**Computed formation energy, volume per atom and density of states near the Fermi level for crystals that contain sulfur**

For 9 crystals that contain sulfur, I ran LDA calculations in SIESTA and collected the formation energy, volume per atom and density of states near the Fermi level in the table below. The mean atomic mass column needs no calculation, since it is fixed by the formula.

```
crystal             formation energy (eV/atom)  mean atomic mass (u)  volume per atom (Å³)  DOS within 0.2 eV of the Fermi level (states/eV per atom)
Ag2SnPbS4 (C2/m)                        -0.430                    84                 19.89                                                       0.22
ReMo2SeS5 (Cm)                          -0.886                    69                 17.13                                                       0.47
Hg4Te2SeS (P4/mmm)                      -0.123                   146                 24.26                                                       0.50
Cd3TeS2 (I4/mmm)                        -0.491                    88                 21.49                                                       0.15
HgS (P3_121)                            -0.263                   116                 20.06                                                       0.37
TaNbPdS6 (Cm)                           -1.070                    64                 17.99                                                       0.16
TaVS5 (Pm)                              -0.830                    56                 19.28                                                       0.51
Ni3S2 (R32)                             -0.535                    48                 12.53                                                       0.37
TiTaSe2S2 (C2/m)                        -1.242                    75                 19.26                                                       0.43
```

For this set, knowing the mean atomic mass tells you little about the density of states near the Fermi level. Of all entries, TaVS5 has the highest density of states near the Fermi level (0.51 states/eV per atom), while the density of states near the Fermi level of Cd3TeS2 is lowest (0.15 states/eV per atom). LDA usually gives volumes slightly smaller than measured, and so densities slightly too high.